### Table of defect formation energy, maximum atomic spin moment, maximum shift of a host atom and gap between filled and empty levels, nitrogen vacancies

Set: 15 nitrogen vacancies. Quantities: defect formation energy, maximum atomic spin moment, maximum shift of a host atom and gap between filled and empty levels. Source: PBE calculations in VASP 6.6.1.

```
crystal    crystal structure                                               defect  defect formation energy (eV)  max. spin moment of an atom (μB)  max. shift of a host atom (Å)  gap between filled and empty levels (eV)
Al2GaN3                   R3            N vacancy (site 1 of 4), cell of 47 atoms                          6.11                              0.03                           0.01                                     0.000
Al5GaN6                 P31m            N vacancy (site 1 of 3), cell of 35 atoms                          5.94                              0.04                           0.04                                     0.000
Ca3BN3                P4/mmm            N vacancy (5-fold site), cell of 27 atoms                          3.97                              0.08                           0.15                                     0.000
AlN                 wurtzite                          N vacancy, cell of 47 atoms                          3.13                              0.09                           0.08                                     0.243
ScAlN2                  P3m1            N vacancy (site 7 of 8), cell of 47 atoms                          4.02                              0.14                           0.09                                     0.195
MgSiN2                Pna2_1            N vacancy (site 1 of 2), cell of 31 atoms                          5.26                              0.14                           0.15                                     0.458
Zn2SiGeN4                 Pc            N vacancy (site 2 of 4), cell of 31 atoms                          3.71                              0.14                           0.17                                     0.167
ScAl3N4                 Pmm2  N vacancy (next to 2 Al and 2 Sc), cell of 31 atoms                          4.29                              0.15                           0.13                                     0.106
Si4GeSnN8                 Pm            N vacancy (site 1 of 8), cell of 27 atoms                          1.89                              0.18                           0.61                                     0.016
Si3N4                   P31c            N vacancy (site 1 of 4), cell of 27 atoms                          3.46                              0.20                           0.19                                     0.419
SiGe5N8                  I-4           N vacancy (next to 3 Ge), cell of 27 atoms                          2.26                              0.23                           0.19                                     0.000
TiSiN2O                   Cc  N vacancy (next to 2 Si and 1 Ti), cell of 29 atoms                          4.15                              0.39                           0.18                                     0.357
Nb2VN3                Pmn2_1   N vacancy (next to 4 Nb and 2 V), cell of 23 atoms                          3.98                              0.40                           0.08                                     0.000
Sr2LiCoN2           P4_2/mnm                          N vacancy, cell of 23 atoms                          2.78                              1.54                           0.17                                     0.000
NiN2O6                  Pa-3                          N vacancy, cell of 35 atoms                          2.48                              1.58                           1.22                                     0.252
```

Of all entries, the N vacancy in NiN2O6 shows the largest maximum atomic spin moment, 1.58 μB. At the other end is the N vacancy in Al2GaN3, with 0.03 μB. A larger maximum atomic spin moment usually goes with a larger maximum shift of a host atom in this table. The N vacancy in Nb2VN3 goes against this. Its maximum atomic spin moment is larger than that of the N vacancy in Zn2SiGeN4 (0.40 μB against 0.14 μB). Yet its maximum shift of a host atom is smaller (0.08 Å against 0.17 Å). The defects carry no charge. Atoms added or removed are exchanged with the pure elements.